Using GPAW with SCAN, we calculated the minimum direct gap, effective electron mass and effective hole mass of 16 crystals of three elements. The table summarises these values. All structures had first been relaxed with r2SCAN, and the calculations were then done on those structures.

```
crystal	minimum direct gap (eV)	electron mass (mₑ)	hole mass (mₑ)
In5AsP4 (Cm)	0.7	0.05	0.130
Cd4TeSe3 (Cm)	0.7	0.08	0.208
GaInN2 (P3m1)	0.6	0.08	0.226
ZnCdTe2 (P3m1)	1.0	0.09	0.226
ScGaN2 (P3m1)	2.6	0.22	2.602
B3Sb2As (Imm2)	1.5	0.30	0.209
LuGaO3 (P6_3/mmc)	3.2	0.32	1.178
GaBN2 (P3m1)	3.9	0.36	0.671
LuAlO3 (P6_3/mmc)	4.5	0.37	1.195
MgGeN2 (R-3m)	3.4	0.41	0.672
KNbSe3 (R3m)	0.9	0.41	0.523
YAlO3 (cubic perovskite)	4.0	0.47	0.759
MgGeO2 (R-3m)	1.9	0.52	0.534
MgZrN2 (P3m1)	3.4	0.84	0.580
Hf3SiO8 (Immm)	3.3	0.87	1.739
Hf2TiO6 (P-3m1)	2.4	2.21	0.691
```

For the effective hole mass, the two extremes are ScGaN2, at 2.602 mₑ, and In5AsP4, at 0.130 mₑ. Crystals with a larger effective hole mass mostly have a larger minimum direct gap as well, although this is a tendency rather than a strict rule. Compare ScGaN2 with GaBN2. Although the effective hole mass of ScGaN2 (2.602 mₑ) is larger than that of GaBN2 (0.671 mₑ), the minimum direct gap of ScGaN2 (2.6 eV) is smaller than that of GaBN2 (3.9 eV).